# Point defects in crystals that contain silicon, calculated change in volume per atom and maximum gap near the Fermi level

This table covers 10 point defects in crystals that contain silicon. Listed are change in volume per atom and maximum gap near the Fermi level, calculated at the HISS level with the unnamed code.

| crystal | crystal structure | defect | change in volume (%) | max. gap near the Fermi level (eV) |
|---|---|---|---|---|
| WSi2 | P6_222 | 5.56% Sn | 2.570 | 0.408 |
| SiGe9 | I-4 | Sn-doped, cell of 40 atoms | 1.507 | 1.141 |
| CdSiP2 | I-42d | 10% Zn | −1.032 | 2.284 |
| CdSiSnO5 | C2/c | In-doped, cell of 32 atoms | 3.760 | 2.344 |
| In2Si2O7 | C2/m | As-doped, cell of 44 atoms | 3.630 | 2.601 |
| SiSn6O8 | F-43m | 16.7% Ge | −2.169 | 2.636 |
| HfSiO4 | I4_1/amd | W-doped, cell of 48 atoms | 2.334 | 3.567 |
| Y2Si2O7 | P2_1/m | Bi-doped, cell of 44 atoms | 1.970 | 3.591 |
| SiO2 | I-42d | Br-doped, cell of 24 atoms | 6.520 | 4.119 |
| MgSiO3 | Cmcm | B-doped, cell of 60 atoms | 1.374 | 5.062 |

Change in volume per atom does not follow maximum gap near the Fermi level in any clear way across this table. As-doped In2Si2O7 (maximum gap near the Fermi level 2.601 eV, change in volume per atom 3.630 %) and SiSn6O8 with 16.7% Ge (maximum gap near the Fermi level 2.636 eV, change in volume per atom −2.169 %) match closely in maximum gap near the Fermi level but not in change in volume per atom. Of all entries, Br-doped SiO2 shows the largest change in volume per atom and SiSn6O8 with 16.7% Ge the smallest: 6.520 % against −2.169 %.